Computed density of states near the Fermi level, degree of spin polarisation near the Fermi level and net spin moment per atom for a set of crystals of three elements

We calculate the density of states near the Fermi level, degree of spin polarisation near the Fermi level and net spin moment per atom of 19 crystals of three elements with PW91, using FLEUR, and collect the results in the table below. All calculations use geometries relaxed beforehand with PBE. The column with the mean atomic mass follows from the formula and does not depend on the calculations.

| crystal | structure | DOS within 0.2 eV of the Fermi level (states/eV per atom) | mean atomic mass (u) | degree of spin polarisation (%) | net moment per atom (μB) |
|---|---|---|---|---|---|
| TiFeO3 | Cmcm | 0.40 | 30.34 | 100 | 0.800 |
| TiNbO4 | I-4m2 | 0.59 | 34.13 | 72 | 0.105 |
| MnNiO2 | I4_1/amd | 0.61 | 36.41 | 1 | 1.552 |
| Al3FeCo4 | Im-3m | 0.38 | 46.57 | 91 | 0.625 |
| Nb3CrN4 | R-3m | 0.49 | 48.34 | 1 | 0.281 |
| Mn3ZnC | Pm-3m | 0.65 | 48.44 | 34 | 1.364 |
| Cr2AsP | P-6m2 | 0.65 | 52.47 | 24 | 1.094 |
| Fe3Co2Ni | P4/mmm | 1.07 | 57.35 | 71 | 2.084 |
| Fe2Ni5Cu | Pmmm | 0.75 | 58.59 | 53 | 1.113 |
| Mn3Ni3Ge2 | Amm2 | 0.93 | 60.77 | 11 | 0.813 |
| CrCoGe2 | P2_1 | 0.71 | 64.05 | 18 | 0.222 |
| InCo4Ge | P-6m2 | 1.75 | 70.53 | 65 | 0.636 |
| Cr2BiP | P-6m2 | 0.54 | 85.99 | 3 | 1.483 |
| FePtB | Fmmm | 0.62 | 87.25 | 35 | 0.819 |
| FeAgPd6 | P4/mmm | 1.02 | 100.28 | 28 | 0.565 |
| CoIrMo6 | Pm-3 | 1.25 | 103.36 | 11 | 0.212 |
| Co3Ir2Ru | P3m1 | 1.07 | 110.38 | 9 | 0.801 |
| FeAuPd6 | P4/mmm | 0.99 | 111.42 | 30 | 0.585 |
| FeCoPt2 | Cmmm | 0.93 | 126.23 | 58 | 1.413 |

- Fe3Co2Ni has the largest net spin moment per atom in the table, 2.084 μB, and TiNbO4 has the smallest, 0.105 μB.
- The degree of spin polarisation near the Fermi level and the net spin moment per atom show no clear relation in this table.
- With degrees of spin polarisation near the Fermi level of 72 % and 71 %, TiNbO4 and Fe3Co2Ni are close in degree of spin polarisation near the Fermi level, yet their net spin moments per atom (0.105 μB against 2.084 μB) are clearly apart.
- If you average the net spin moment per atom over the 4 crystals that contain nickel, you get 1.391 μB. For the remaining crystals you get 0.734 μB.